The band gap and electronic permittivity of 11 crystals that contain oxygen were calculated with PBEsol in the unnamed code and are tabulated below.

```
crystal,structure,band gap (eV),electronic relative permittivity
SrMgTi2O6,Fm-3m,1.94,6.4
Hf3SiO8,Immm,2.68,4.7
Cs2AsPH4O8,Pm,4.35,2.5
K2TaNbO6,Imm2,1.97,5.6
LiGeBO4,I-4,4.63,3.1
SrTiO3,Amm2,1.92,6.2
AcClO,P4/nmm,4.17,4.2
Ac4Br3ClO4,I4mm,4.03,4.5
Mg3ZnO4,P4/mmm,2.57,3.7
SiGeO4,Cmmm,3.05,3.9
MgTiO3,cubic perovskite,1.69,6.4
```

The band gap ranges from 1.69 eV for MgTiO3 to 4.63 eV for LiGeBO4. In most cases the band gap is smaller where the electronic permittivity is higher. The tendency does not hold for Ac4Br3ClO4 and Mg3ZnO4: the electronic permittivity of Ac4Br3ClO4 is higher (4.5 against 3.7), while its band gap is larger (4.03 eV against 2.57 eV). Averaged over the 3 crystals that contain titanium, the band gap is 1.85 eV, compared with 3.43 eV for the rest. Band gaps calculated with PBEsol are usually smaller than measured ones.